Table of densities of states near the Fermi level for a set of crystals of three elements

For this screening we calculated the densities of states near the Fermi level of 17 crystals of three elements using LAK as implemented in VASP, and the results are collected in the table. All calculations start from structures relaxed earlier with PBEsol. Unlike the other columns, the mean atomic mass is taken straight from the formula.

```
crystal   structure  mean atomic mass (u)  DOS within 0.2 eV of the Fermi level (states/eV per atom)
Al3NiCu2       Fmm2                    44                                                      0.410
Ni3Sn2S2       R-3m                    68                                                      0.386
Ta3NiC4        Immm                    81                                                      0.368
Ta3Nb2C5        R3m                    79                                                      0.379
FeRhGe        P-62m                    77                                                      0.490
NaRhGe3        I4mm                    69                                                      0.416
TiNbC           R3m                    51                                                      0.661
NbWO5          Amm2                    51                                                      0.529
Hf2Ti3N5       R-3m                    57                                                      0.360
Al3CoAg        P3m1                    50                                                      0.248
AlFeMo         I4mm                    60                                                      0.677
CaIrSi3        I4mm                    63                                                      0.362
Fe4Co3Ni     P4/mmm                    57                                                      0.664
Mg4VN4        P-43m                    23                                                      0.315
HfWSi          Ima2                   130                                                      0.447
Sb2CS      P6_3/mmc                    72                                                      0.205
Hg4Se3S       Pm-3m                   134                                                      0.425
```

Among these crystals, AlFeMo has the highest density of states near the Fermi level, at 0.677 states/eV per atom, while Sb2CS has the lowest density of states near the Fermi level, at 0.205 states/eV per atom. Sorting by mean atomic mass leaves the density of states near the Fermi level without a clear pattern. The 3 crystals that contain iron have a mean density of states near the Fermi level of 0.610 states/eV per atom, compared with 0.394 states/eV per atom for the rest.